# Crystals that contain phosphorus: volume per atom, band gap and density

The table lists the volume per atom, band gap and density of 10 crystals that contain phosphorus, calculated with PBEsol in the unnamed plane-wave code.

| crystal | structure | volume per atom (Å³) | band gap (eV) | density (g/cm³) |
|---|---|---|---|---|
| Ir2P | antifluorite | 14.1 | 0.0 | 16.289 |
| Pb3BPO3 | P6_3/mmc | 17.8 | 0.0 | 8.297 |
| NbPSe | Immm | 17.0 | 0.0 | 6.596 |
| Be2Pb2AsP3 | R3m | 21.3 | 0.0 | 5.849 |
| BiSbP2O8 | Pm | 13.4 | 3.7 | 5.361 |
| Ga6SbAs2P3 | Pm | 22.2 | 0.3 | 4.878 |
| SbPO4 | P2_1/m | 13.6 | 3.6 | 4.415 |
| Zn2Si2AsP3 | C2 | 19.3 | 1.1 | 3.813 |
| Al3AsP2 | Cm | 21.2 | 1.3 | 2.841 |
| K4ZnP2 | R-3m | 33.2 | 1.0 | 2.025 |

Crystals with a larger band gap tend to have a lower density. One counterexample is BiSbP2O8, whose band gap of 3.7 eV is larger than that of K4ZnP2 (1.0 eV), although its density, 5.361 g/cm³, is higher than the 2.025 g/cm³ of K4ZnP2.